## Molybdenum-doped crystals: distance to the site's neighbours, gap between filled and empty levels and change in volume per atom

For 10 molybdenum-doped crystals, distance to the site's neighbours, gap between filled and empty levels and change in volume per atom were calculated with HSE06 using the unnamed code. The results are listed below.

```
crystal,crystal structure,defect,mean distance to neighbours (Å),gap between filled and empty levels (eV),change in volume (%)
Al2O3,R-3c,"Mo-doped, cell of 40 atoms",2.06,4.02,2.7
TiO2,rutile,"Mo-doped, cell of 48 atoms",2.00,1.47,0.7
Si2N2O,Cmc2_1,"Mo-doped, cell of 60 atoms",1.93,3.06,1.5
ZnS,zinc blende,"Mo-doped, cell of 32 atoms",2.37,1.41,0.5
MgTe,wurtzite,"Mo-doped, cell of 48 atoms",2.81,1.29,0.0
CdSiP2,I-42d,"Mo-doped, cell of 40 atoms",2.37,1.34,-1.0
GeTe,R3m,"Mo-doped, cell of 32 atoms",2.92,0.00,-1.5
Bi2SeO2,I4/mmm,"Mo-doped, cell of 25 atoms",2.13,0.85,1.1
ZnTe,zinc blende,"Mo-doped, cell of 32 atoms",2.66,1.49,0.2
SnS2,Fd-3m,"Mo-doped, cell of 48 atoms",2.46,1.12,-0.3
```

- Crystals with a larger distance to the site's neighbours mostly have a smaller change in volume per atom.
- An exception: Mo-doped ZnTe has a distance to the site's neighbours of 2.66 Å against 2.37 Å for Mo-doped CdSiP2, so the larger value, but a change in volume per atom of 0.2 % against −1.0 %, which is larger.
- Of all entries, Mo-doped Al2O3 shows the largest change in volume per atom and Mo-doped GeTe the smallest: 2.7 % against −1.5 %.